Calculated minimum direct gap and volume per atom of crystals that contain titanium

Below are 15 crystals that contain titanium with their minimum direct gap and volume per atom. Each value was computed in SIESTA at the optB88-vdW level.

```
crystal           structure  minimum direct gap (eV)  volume per atom (Å³)
TiO2                   Pbcn                     2.64                 10.42
ScTi2CuO6             I-42m                     0.87                 10.67
ZrHfTi2O8               I-4                     3.25                 10.88
ScTi2AgO6             I-42m                     1.78                 10.98
SrTi2PbO6            P4/mmm                     2.01                 12.35
PbTiO3     cubic perovskite                     1.71                 12.43
MgTiO3                 C2/c                     3.92                 12.69
BaTi2PbO6            P4/mmm                     1.97                 12.74
HfTiO4                   C2                     2.85                 12.97
Sr2TiSnO6            P4/mmm                     2.33                 13.06
Sr2HfTiO6            P4/mmm                     2.16                 13.18
Ba2TiSnO6            P4/mmm                     2.35                 13.88
Ba2ZrTiO6              P4mm                     2.38                 14.18
HfTiPb2S6              Amm2                     1.08                 24.42
ZrTiPb2S6              Amm2                     1.06                 24.84
```

Plotted against the volume per atom, the minimum direct gap shows no clear pattern. MgTiO3 and BaTi2PbO6 have nearly the same volume per atom, 12.69 Å³ and 12.74 Å³. Their minimum direct gap differs clearly: 3.92 eV against 1.97 eV.